For 12 crystals that contain cobalt, we calculated Debye temperature and bulk modulus with PBE as implemented in VASP, and the results are collected below.

```
crystal	structure	elastic Debye temperature (K)	bulk modulus (GPa)
CoAg3	Cu3Au type	237.4	98
Fe2CoAu	Pmmm	294.9	158
HfCo	CsCl type	295.0	148
Zr4Co4Sb3As	P-43m	395.5	138
GaCo	CsCl type	397.7	177
Ti4Co4Sb3As	P-43m	426.4	145
ZrCoP	half-Heusler	473.1	167
Li2MnCoP2	P-4m2	491.7	78
FeCoNi2	P4/mmm	497.8	195
Co3PdSi4	R3	505.2	199
Co3Tc	Cu3Au type	540.9	253
AlCo3C	Pm-3m	621.9	234
```

As a rule, crystals with a higher Debye temperature here also have a higher bulk modulus, though not every pair follows it. The tendency does not hold for Li2MnCoP2 and Fe2CoAu. The Debye temperature is 491.7 K for Li2MnCoP2 and 294.9 K for Fe2CoAu, while the bulk modulus is 78 GPa and 158 GPa respectively, so the bulk modulus of Li2MnCoP2 is lower. Of all entries, AlCo3C has the highest Debye temperature, at 621.9 K, and CoAg3 the lowest, at 237.4 K. Compare Li2MnCoP2 and FeCoNi2: almost equal in Debye temperature (491.7 K against 497.8 K), but well apart in bulk modulus (78 GPa against 195 GPa).